Volume per atom, density and band gap of crystals of space group Amm2 that contain arsenic

For 13 crystals of space group Amm2 that contain arsenic, volume per atom, density and band gap were calculated with r2SCAN, using the unnamed code. The table gives the results.

| crystal | volume per atom (Å³) | density (g/cm³) | band gap (eV) |
|---|---|---|---|
| In4SbAs2P | 29.45 | 5.369 | 0.0 |
| La2Pd4AsP3 | 18.14 | 7.975 | 0.0 |
| Al4Sb3As | 27.75 | 4.101 | 0.9 |
| Al2In2SbAs3 | 27.10 | 4.827 | 0.3 |
| Al2In2BiAs3 | 27.71 | 5.373 | 0.0 |
| Ga3InAs4 | 24.16 | 5.358 | 0.4 |
| AlGa3Sb3As | 27.51 | 5.103 | 0.0 |
| Al10GaInAs12 | 23.28 | 4.022 | 1.7 |
| Ga4As3P | 22.09 | 5.023 | 1.2 |
| Ga4Sb3As | 27.31 | 5.466 | 0.0 |
| In4Sb3As | 33.51 | 5.571 | 0.0 |
| Ga3InAsN3 | 14.90 | 6.144 | 0.0 |
| GaAl3As4 | 22.86 | 4.090 | 1.6 |

7.975 g/cm³ for La2Pd4AsP3 is the highest density listed. The lowest is 4.022 g/cm³, for Al10GaInAs12. As a rule, where the density is higher, the band gap is smaller. The tendency does not always hold. For Ga3InAs4, the density is higher than for Al2In2SbAs3 (5.358 g/cm³ against 4.827 g/cm³), and still its band gap is larger (0.4 eV against 0.3 eV). Of the crystals listed, 6 contain aluminium. For them the density averages 4.586 g/cm³. The remaining crystals average 5.844 g/cm³. The density of AlGa3Sb3As (5.103 g/cm³) hardly differs from that of Ga4As3P (5.023 g/cm³). Their band gap, at 0.0 eV and 1.2 eV, differs a good deal. Down the group the density climbs without a break: Al4Sb3As 4.101 g/cm³, Ga4Sb3As 5.466 g/cm³, In4Sb3As 5.571 g/cm³.